Data for crystals of space group P3m1: calculated maximum atomic spin moments

This table collects calculated maximum atomic spin moments for 11 crystals of space group P3m1. The method throughout is LDA, and the program is Quantum ESPRESSO. Before these calculations, the structures had been relaxed with another method, rev-vdW-DF2. The mean atomic mass needs no calculation of this kind, since it is fixed by the formula of each crystal.

```
crystal     max. spin moment of an atom (μB)  mean atomic mass (u)
V2TeS3                                 0.477                    54
VMoTeSe2S                              0.581                    77
ReWTeSe3                               0.003                   122
VMoSe2S2                               0.319                    61
MgTiGe2Te5                             0.006                    95
VMoTe2Se2                              0.588                    93
Ti2VSe4S2                              0.626                    59
Re4Te7S                                0.020                   139
Re4Te5Se3                              0.004                   135
VSn3SeS7                               1.089                    59
ReSnS4                                 0.541                    72
```

The largest maximum atomic spin moment in the table belongs to VSn3SeS7 (1.089 μB). The smallest maximum atomic spin moment belongs to ReWTeSe3 (0.003 μB). Broadly, the maximum atomic spin moment moves against the mean atomic mass: a higher mean atomic mass mostly goes with a smaller maximum atomic spin moment. Compare VMoTe2Se2 with V2TeS3: the mean atomic mass of VMoTe2Se2 is higher (93 u against 54 u), while its maximum atomic spin moment is larger (0.588 μB against 0.477 μB). This runs against the tendency. Averaged over the 6 crystals that contain vanadium, the maximum atomic spin moment is 0.613 μB, compared with 0.115 μB for the rest.